Table of maximum zone-centre phonon frequency without LO shift, mean nearest-neighbour distance, density and minimum optical phonon frequency for crystals that contain platinum

For 19 crystals that contain platinum, maximum zone-centre phonon frequency without LO shift, mean nearest-neighbour distance, density and minimum optical phonon frequency were calculated with PET-OMat-S in UPET and are given in the table.

```
crystal,structure,"max. phonon at Γ, no LO shift (cm⁻¹)",mean nearest-neighbour distance (Å),density (g/cm³),min. optical phonon at Γ (cm⁻¹)
Ca2VPtO6,C2/m,717.41,2.06,6.118,-80.34
Na4CrPtF12,R-3m,668.48,2.08,3.747,-128.51
PtP2,C2/c,470.10,2.26,8.297,105.97
Ti4NiPt3Si8,Pm,435.77,2.44,7.167,57.76
Ti2PtWSi4,Pm,412.97,2.49,8.118,64.91
CoPtSi2,Pmc2_1,407.79,2.32,9.570,81.44
Pd2Pt6Si7Ge,Pm,401.35,2.44,11.096,10.62
CoNi2PtSi8,P4mm,395.80,2.35,5.946,73.58
NiPtRu6Si4,Pm,370.86,2.45,10.222,93.20
Al2Ni3Pt3,Pmmm,323.92,2.58,12.810,77.63
Ti2AlPt2P,R3m,319.53,2.55,8.613,76.50
Fe2NiPt,P3m1,280.18,2.54,11.838,-67.46
NiPtRh2,P3m1,246.47,2.62,13.765,65.50
FeNiPt2,Pmmm,242.98,2.64,15.919,90.41
MnFePdPt,Pmmm,230.70,2.69,11.902,101.25
FePdPt2,Pmmm,215.08,2.67,16.126,87.78
PtW2Ge5,P4/mmm,169.05,2.78,11.732,-74.52
InPt2Sb,P2_1/m,163.62,2.75,13.186,40.83
Au5Pt3,P4mm,160.46,2.85,19.203,23.52
```

In most pairs of crystals, the one with the higher density had the lower maximum zone-centre phonon frequency without LO shift. PtP2 and CoNi2PtSi8 did not fit the tendency. PtP2 had the higher density, 8.297 g/cm³ against 5.946 g/cm³, and still the higher maximum zone-centre phonon frequency without LO shift, 470.10 cm⁻¹ against 395.80 cm⁻¹. Crystals that contain iron, 4 in all, averaged 13.946 g/cm³ in density, against 9.973 g/cm³ for the remaining ones. In density, the table spanned 3.747 g/cm³ (Na4CrPtF12) to 19.203 g/cm³ (Au5Pt3). The phonon frequencies in the table were recorded with imaginary modes given as negative values. A negative value therefore indicated that the structure was unstable in this form. It remains open from these calculations whether all the crystals can be made. Several are only hypothetical.